## Computed band gaps for crystals that contain sodium

The table collects the calculated band gaps of 16 crystals that contain sodium, obtained with r2SCAN as implemented in VASP. The column of mean atomic masses is given by the formula of each crystal rather than by the calculations.

| crystal | structure | mean atomic mass (u) | band gap (eV) |
|---|---|---|---|
| NaBH4 | P-42_1c | 6 | 6.82 |
| NaH | NiAs type | 12 | 4.02 |
| Na3OF | Pm-3m | 21 | 2.43 |
| NaCl | NiAs type | 29 | 5.89 |
| NaCl | P6_3/mmc | 29 | 5.47 |
| Na3SbO3 | I-43m | 34 | 3.41 |
| NaCaBr3 | cubic perovskite | 61 | 3.80 |
| Na2IBr | R-3m | 63 | 4.06 |
| NaGeBr3 | cubic perovskite | 67 | 0.54 |
| NaI | I4_1/amd | 75 | 3.64 |
| BaNaBr3 | cubic perovskite | 80 | 3.64 |
| BaNa | CsCl type | 80 | 0.00 |
| NaScTe2 | P4/mmm | 81 | 0.00 |
| NaScTe2 | P1 | 81 | 0.00 |
| NaMgI3 | cubic perovskite | 86 | 1.79 |
| NaCaI3 | cubic perovskite | 89 | 3.07 |

An inverse relation between band gap and mean atomic mass is seen: the crystals with a larger band gap mostly show a lower mean atomic mass. Counter to the trend, Na2IBr shows a mean atomic mass of 63 u, which is higher than the 21 u found for Na3OF, even though Na2IBr has the larger band gap (4.06 eV against 2.43 eV).